**Computed formation energy and mean nearest-neighbour distance for a set of crystals of space group Cmm2**

Each of the 11 crystals of space group Cmm2 in the table has its formation energy and mean nearest-neighbour distance from a calculation with MACE-MPA-0, run in MACE 0.3.16.

<table>
<tr><th>crystal</th><th>formation energy (eV/atom)</th><th>mean nearest-neighbour distance (Å)</th></tr>
<tr><td>MnW</td><td>0.10</td><td>2.52</td></tr>
<tr><td>Mn3Fe5</td><td>0.03</td><td>2.41</td></tr>
<tr><td>Ta2W3Mo</td><td>-0.04</td><td>2.74</td></tr>
<tr><td>SiGeSn2Se8</td><td>-0.07</td><td>2.54</td></tr>
<tr><td>AlIn3As2P2</td><td>-0.31</td><td>2.50</td></tr>
<tr><td>ZrCo5RuGe6</td><td>-0.33</td><td>2.45</td></tr>
<tr><td>Si2GeSnO8</td><td>-2.21</td><td>1.82</td></tr>
<tr><td>Ti2GeSnO8</td><td>-2.45</td><td>1.95</td></tr>
<tr><td>Zr2SiGeO8</td><td>-2.76</td><td>1.89</td></tr>
<tr><td>Ba2SrTi3O9</td><td>-3.25</td><td>2.09</td></tr>
<tr><td>Ba3HfTi2O9</td><td>-3.33</td><td>2.13</td></tr>
</table>

Crystals with a larger mean nearest-neighbour distance mostly have a higher formation energy as well. The tendency does not hold for Ba3HfTi2O9 and Si2GeSnO8. The mean nearest-neighbour distance of Ba3HfTi2O9 is larger (2.13 Å against 1.82 Å), but its formation energy is lower (-3.33 eV/atom against -2.21 eV/atom).